# Computed lattice parameter c and mean nearest-neighbour distance for crystals of space group R-3m that contain tellurium

We consider 18 crystals of space group R-3m that contain tellurium. Their lattice parameter c and mean nearest-neighbour distance were calculated at the PBE level with SIESTA and are listed in the table.

```
crystal,c (Å),mean nearest-neighbour distance (Å)
Zr2TeS3,17.9502,2.63
Al2TeN,18.2184,2.43
Zn2TeSe,19.7926,2.76
Hg2TeS,20.1460,2.85
In2TeN,20.2467,2.67
Cd2TeS,20.3678,2.84
Hg2TeSe,20.7647,2.95
Cd2TeSe,20.7764,2.94
MnCdTe2,20.9077,2.93
MgSnTe2,21.6012,3.08
GeSnTe2,21.7065,3.09
SnPbTe2,22.6082,3.24
NaBiTe2,22.8953,3.21
Ga2TeN,23.2736,2.51
TlSbTe2,23.9841,3.22
TlBiTe2,24.0877,3.27
ScTlTe2,24.6076,3.10
LuTlTe2,24.6959,3.17
```

Crystals with a larger lattice parameter c tend to have a larger mean nearest-neighbour distance as well, although the trend is not strict. Ga2TeN runs against this trend. Its lattice parameter c is larger than that of Hg2TeSe (23.2736 Å against 20.7647 Å), yet its mean nearest-neighbour distance is smaller (2.51 Å against 2.95 Å).